Calculated lattice parameter a and Fermi velocity of crystals of space group P4/mmm that contain nitrogen

This table contains 9 crystals of space group P4/mmm that contain nitrogen. Their lattice parameter a and Fermi velocity were not taken from experiment but calculated with PBEsol in ABINIT.

```
crystal  a (Å)  mean Fermi velocity (×10⁵ m/s)
HfCrN2    3.09                             6.1
TiNbN2    3.05                             7.7
TiTaCN    3.08                             7.7
CrMoN2    2.98                             3.7
TiCrN2    2.94                             5.3
ZrCrN2    3.11                             5.8
ZrTaCN    3.17                             8.9
TaMoCN    3.11                             5.6
HfTaCN    3.15                             9.1
```

The lattice parameter a ranges from 2.94 Å for TiCrN2 to 3.17 Å for ZrTaCN. A tendency is seen for the Fermi velocity to be higher where the lattice parameter a is larger.

An exception to this tendency is TaMoCN: its lattice parameter a is larger than that of TiNbN2 (3.11 Å against 3.05 Å), yet its Fermi velocity is lower (5.6 ×10⁵ m/s against 7.7 ×10⁵ m/s). An additional exception is observed when ZrCrN2 is compared with TiTaCN. The lattice parameter a of ZrCrN2 is larger (3.11 Å against 3.08 Å), whereas its Fermi velocity (5.8 ×10⁵ m/s) is lower than that of TiTaCN (7.7 ×10⁵ m/s). No monotonic trend of the lattice parameter a is found along the series TiCrN2 2.94 Å, ZrCrN2 3.11 Å, HfCrN2 3.09 Å, although only a single element is replaced by the next one down its group.